Each of the 10 point defects in crystals that contain tungsten in the table was calculated with rev-vdW-DF2 using VASP, and the columns give their distance to the site's neighbours and change in volume per atom.

| crystal | crystal structure | defect | mean distance to neighbours (Å) | change in volume (%) |
|---|---|---|---|---|
| W2SeS3 | P2_1/m | 16.7% N | 2.0198 | -1.718 |
| WMoS4 | Pmma | N-doped, cell of 24 atoms | 2.0128 | -1.430 |
| WSnSe4 | P-6m2 | 6.25% Sb | 2.8089 | -0.799 |
| WMoSe4 | P-6m2 | Fe-doped, cell of 24 atoms | 2.4670 | -0.359 |
| VWSe2S2 | P3m1 | 12.5% P | 2.3218 | 0.027 |
| W4Se5S3 | P3m1 | 11.1% As | 2.5469 | 0.256 |
| WS2 | P6_3/mmc | 25% Al | 2.3739 | 0.422 |
| WMoTe3S | P3m1 | Nb-doped, cell of 24 atoms | 2.6328 | 0.855 |
| WMoSe2S2 | P3m1 | 25% Sb | 2.8894 | 1.718 |
| CrWSe4 | P-6m2 | Bi-doped, cell of 24 atoms | 2.8903 | 2.265 |

Crystals with a larger distance to the site's neighbours tend to have a larger change in volume per atom as well, although the trend is not without exceptions. WSnSe4 with 6.25% Sb and WS2 with 25% Al go against this trend. WSnSe4 with 6.25% Sb has the larger distance to the site's neighbours of the two (2.8089 Å against 2.3739 Å), yet its change in volume per atom, -0.799 %, is smaller than that of WS2 with 25% Al, 0.422 %.